The following table gives the Poisson's ratio, longitudinal speed of sound and Young's modulus for 11 crystals that contain cadmium. These values come from bond-order calculations carried out in LAMMPS.

| crystal | Poisson's ratio | longitudinal speed of sound (km/s) | Young's modulus (GPa) |
|---|---|---|---|
| ZnCd2Te3 (Cm) | 0.304 | 3.35 | 48.38 |
| Cd4TeSe3 (P-43m) | 0.328 | 3.31 | 43.21 |
| Cd2TeSe (P-4m2) | 0.312 | 3.43 | 49.28 |
| Zn3CdTe4 (P-43m) | 0.317 | 3.56 | 52.53 |
| Cd2TeSe (R3m) | 0.322 | 3.39 | 46.62 |
| CdSe (zinc blende) | 0.342 | 3.66 | 49.69 |
| Cd4Te3Se (P-43m) | 0.309 | 3.31 | 46.35 |
| Zn5CdTe6 (P31m) | 0.322 | 3.73 | 56.66 |
| Cd5Te4Se (R3m) | 0.313 | 3.25 | 44.11 |
| Cd2TeSe (P3m1) | 0.319 | 3.39 | 47.20 |
| ZnCdTe2 (I-42d) | 0.303 | 3.50 | 53.07 |

A higher Young's modulus is, in most cases, accompanied by a higher longitudinal speed of sound. Compared with CdSe, ZnCdTe2 has a higher Young's modulus (53.07 GPa against 49.69 GPa) but a lower longitudinal speed of sound (3.50 km/s against 3.66 km/s), contrary to the trend.